We calculate the minimum direct gap and electron affinity of 7 films that contain boron with HSEsol in VASP and collect the values in the table below. The structures come from a prior relaxation with PBE.

| crystal | crystal structure | film | minimum direct gap (eV) | electron affinity (eV) |
|---|---|---|---|---|
| B2PN(11-20) | R3m | 5.8 Å | 2.027 | 3.926 |
| BP(10-10) | wurtzite | 13.9 Å | 2.190 | 4.230 |
| AlB2N3(100) | Imm2 | 6.8 Å | 3.723 | 2.964 |
| BN(11-20) | wurtzite | 10.2 Å | 5.688 | 2.218 |
| B2SbAs(11-20) | P3m1 | 3.6 Å | 1.831 | 4.106 |
| BSb(110) | zinc blende | 7.5 Å | 1.701 | 4.350 |
| AlB2P3(11-20) | P3m1 | 8.5 Å | 1.483 | 4.551 |

The table shows a tendency for the electron affinity to decrease as the minimum direct gap increases. BP(10-10) and B2PN(11-20) go against this tendency: BP(10-10) has the larger minimum direct gap (2.190 eV against 2.027 eV), yet its electron affinity is larger (4.230 eV against 3.926 eV). AlB2P3(11-20) shows the smallest minimum direct gap, 1.483 eV, and BN(11-20) the largest, 5.688 eV.